The data set covers 10 crystals of space group P-6m2. For each of them it gives the density and degree of spin polarisation near the Fermi level, calculated with PBE using VASP.

```
crystal    density (g/cm³)  degree of spin polarisation (%)
NdFeCuSi3             6.42                               79
NdFeAgSi3             6.59                               71
NdGaGe                6.95                               69
NdFeAuSi3             8.07                               67
FeBC                  5.48                               64
AlCo6Mo               8.64                               61
CoCu6Pt              10.58                               61
TaCoN2               10.86                               37
InCo2Sb               8.40                               34
TiCo2Ag               8.11                                8
```

Of all entries, NdFeCuSi3 has the highest degree of spin polarisation near the Fermi level (79 %) and TiCo2Ag the lowest (8 %). As a tendency, density drops as degree of spin polarisation near the Fermi level grows. Entries with a higher degree of spin polarisation near the Fermi level generally show a lower density. Not every pair follows this. CoCu6Pt has a higher degree of spin polarisation near the Fermi level than TiCo2Ag, 61 % against 8 %, yet its density is higher: 10.58 g/cm³ against 8.11 g/cm³.